Using revPBE+D3(BJ) in CP2K, we computed the mean nearest-neighbour distance, minimum optical phonon frequency and maximum zone-centre phonon frequency without LO shift of 8 crystals of three elements. The table summarizes what came out.

```
crystal  structure  mean nearest-neighbour distance (Å)  min. optical phonon at Γ (cm⁻¹)  max. phonon at Γ, no LO shift (cm⁻¹)
As2Te2S        R3m                                2.719                             16.2                                   238
Al2AsP         R3m                                2.364                             86.7                                   440
In2AsN       P-4m2                                2.338                             62.4                                   414
AuSbS2        P4mm                                2.519                             62.4                                   330
CaSeO4       F-43m                                1.912                           −239.9                                   841
Al2SbP        R-3m                                2.575                            124.7                                   334
LiBSe2        P3m1                                2.087                             47.1                                   803
SiGeO4        Cmmm                                1.811                            178.1                                   879
```

Of the crystals listed, As2Te2S has the largest mean nearest-neighbour distance (2.719 Å) and SiGeO4 has the smallest mean nearest-neighbour distance (1.811 Å). Sorting by mean nearest-neighbour distance and by maximum zone-centre phonon frequency without LO shift gives broadly opposite orders, since crystals with a larger mean nearest-neighbour distance tend to have a lower maximum zone-centre phonon frequency without LO shift. Al2AsP and In2AsN go against this tendency. The mean nearest-neighbour distance of Al2AsP (2.364 Å) is larger than that of In2AsN (2.338 Å), yet its maximum zone-centre phonon frequency without LO shift (440 cm⁻¹) is higher than the maximum zone-centre phonon frequency without LO shift of In2AsN (414 cm⁻¹). Negative entries in the frequency table are the usual shorthand for imaginary phonon frequencies. Any structure that shows one is not stable in this form.